We calculated the shear modulus and volume per atom of 11 crystals that contain beryllium with SevenNet-0 in SevenNet, and the table collects the results.

```
crystal,structure,shear modulus (GPa),volume per atom (Å³)
ZnBe3SeO3,Pm,34.3,11.5
BeFeNiSi,F-43m,43.4,9.7
Be4CdCu,F-43m,36.9,10.5
Be2Fe2CoNiSi2,P-4m2,48.1,9.8
BeO,wurtzite,137.3,7.0
BeAl2Ni3,P-3m1,32.1,11.1
Be4SiGe3As4P4,Cm,23.1,18.7
Be3HgSe2S2,P3m1,28.1,18.8
TiBeCo2,Heusler,71.9,10.9
Be6BiAsP2,Fmm2,25.0,15.0
BeMoO4,I-4,22.9,20.4
```

Crystals with a larger volume per atom mostly have a lower shear modulus. For TiBeCo2 and BeFeNiSi, the volume per atom is 10.9 Å³ and 9.7 Å³, and the shear modulus is 71.9 GPa and 43.4 GPa. Here the crystal with the larger volume per atom has the higher shear modulus, against the tendency. Of all entries, BeMoO4 has the largest volume per atom (20.4 Å³) and BeO has the smallest (7.0 Å³).